## Crystals of space group Imm2 that contain platinum: mean nearest-neighbour distance and density

The mean nearest-neighbour distance and density listed here for 8 crystals of space group Imm2 that contain platinum are calculated values (r2SCAN, the unnamed code). The mean atomic mass is given by the formula rather than calculated.

```
crystal	mean nearest-neighbour distance (Å)	density (g/cm³)	mean atomic mass (u)
Al8Ni2CuAgPt4	2.5627	9.7	80
Pt4SiGe5	2.3758	8.9	117
PtRu3	2.6511	14.9	125
TiAu3Pt5	2.7448	18.7	179
ScAu7Pt	2.8163	17.1	180
TiAu7Pt	2.7569	17.4	180
ZrAu7Pt	2.8094	17.3	185
HfAu7Pt	2.8075	18.4	195
```

Crystals with a higher mean atomic mass tend to have a higher density. The tendency fails for ZrAu7Pt compared with TiAu3Pt5. Its mean atomic mass is higher (185 u against 179 u), but its density is lower (17.3 g/cm³ against 18.7 g/cm³). The lower density of ZrAu7Pt despite its heavier atoms comes from the room they occupy: 17.713 Å³ per atom, against 15.896 Å³ for TiAu3Pt5. Moving down the group, as in TiAu7Pt 17.4 g/cm³, ZrAu7Pt 17.3 g/cm³, HfAu7Pt 18.4 g/cm³, the density does not follow a single direction. No crystal in the table exceeds TiAu3Pt5 in density (18.7 g/cm³), and none falls below Pt4SiGe5 (8.9 g/cm³).